Crystals that contain tin: mean nearest-neighbour distance and density of states near the Fermi level

Below are the mean nearest-neighbour distance and density of states near the Fermi level of 14 crystals that contain tin. They come from r2SCAN calculations in GPAW. The mean atomic mass follows directly from the composition. It is not computed.

\begin{tabular}{lrrr}
\hline
crystal & mean atomic mass (u) & mean nearest-neighbour distance (Å) & DOS within 0.2 eV of the Fermi level (states/eV per atom) \\
\hline
KSnP (P6\_3/mmc) & 63 & 3.0117 & 0.548 \\
Li4NiHg2Sn (R3m) & 76 & 2.6485 & 0.324 \\
Si2Sn (P-3m1) & 58 & 2.4634 & 0.215 \\
InSn (P3m1) & 117 & 3.2902 & 0.467 \\
AuSn2Pb2 (Ccc2) & 170 & 2.9283 & 0.489 \\
Au3Sn (Fm-3m) & 177 & 2.9343 & 0.202 \\
Ni3Au3Sn2 (Pm) & 126 & 2.6334 & 0.482 \\
GeSn4C3 (P-4m2) & 73 & 2.2648 & 0.086 \\
CuAgSn (I4mm) & 97 & 2.7559 & 0.286 \\
BaSn5 (P6/mmm) & 122 & 3.1622 & 0.491 \\
Sc2CuSn (F-43m) & 68 & 2.9572 & 1.713 \\
Nb6InSn (Pm-3) & 99 & 2.7030 & 1.436 \\
Ge2Sn5C3 (P3m1) & 77 & 2.2839 & 0.161 \\
K2SnPbH6 (P4/mmm) & 41 & 2.3455 & 0.089 \\
\hline
\end{tabular}

In most cases, a larger mean nearest-neighbour distance goes with a higher density of states near the Fermi level. InSn and Nb6InSn go against this trend. The mean nearest-neighbour distance of InSn is larger (3.2902 Å against 2.7030 Å). Yet its density of states near the Fermi level is lower: 0.467 states/eV per atom against 1.436 states/eV per atom. InSn has the largest mean nearest-neighbour distance, 3.2902 Å. GeSn4C3 has the smallest mean nearest-neighbour distance, 2.2648 Å. With similar mean nearest-neighbour distances of 2.9283 Å and 2.9572 Å, AuSn2Pb2 and Sc2CuSn still differ in density of states near the Fermi level, at 0.489 states/eV per atom and 1.713 states/eV per atom.